# Calculated band gap on the k-point mesh and formation energy of crystals of space group P-4m2

Calculated values (PBE+U, VASP) of the band gap on the k-point mesh and formation energy are tabulated for 13 crystals of space group P-4m2. Zero stands for any gap under 0.1 eV.

\begin{tabular}{lrr}
\hline
crystal & gap on the k-point mesh (eV) & formation energy (eV/atom) \\
\hline
Eu2Zr2Si3Sb5 & 0.0 & -0.458 \\
Gd2In5Au3 & 0.0 & -0.311 \\
CdNi11O16 & 0.0 & -1.040 \\
Ni9Cu3O16 & 0.0 & -1.000 \\
V9Ag3O16 & 0.0 & -2.094 \\
VZn3Fe8O16 & 0.0 & -1.768 \\
Be3Fe8CoO16 & 1.1 & -1.876 \\
MnZn3Fe8O16 & 1.7 & -1.772 \\
K3NaCr2F12 & 1.9 & -2.930 \\
RbK3Cr2F12 & 1.9 & -2.972 \\
MnCr8Co3O16 & 2.5 & -2.183 \\
MgCr8Co3O16 & 2.5 & -2.259 \\
CsK3Mn2F12 & 3.4 & -2.909 \\
\hline
\end{tabular}

A tendency is seen for the band gap on the k-point mesh to be smaller in crystals whose formation energy is higher. MnZn3Fe8O16 and V9Ag3O16 run against this. MnZn3Fe8O16 has the higher formation energy (−1.772 eV/atom against −2.094 eV/atom), but its band gap on the k-point mesh, 1.7 eV, is larger than the 0.0 eV of V9Ag3O16. VZn3Fe8O16 (formation energy −1.768 eV/atom, band gap on the k-point mesh 0.0 eV) and MnZn3Fe8O16 (formation energy −1.772 eV/atom, band gap on the k-point mesh 1.7 eV) match in the one property but not in the other. Gd2In5Au3 has the highest formation energy (−0.311 eV/atom) and RbK3Cr2F12 the lowest formation energy (−2.972 eV/atom). Averaged over the 3 crystals that contain fluorine, the formation energy is −2.937 eV/atom. Over the remaining crystals it is −1.476 eV/atom.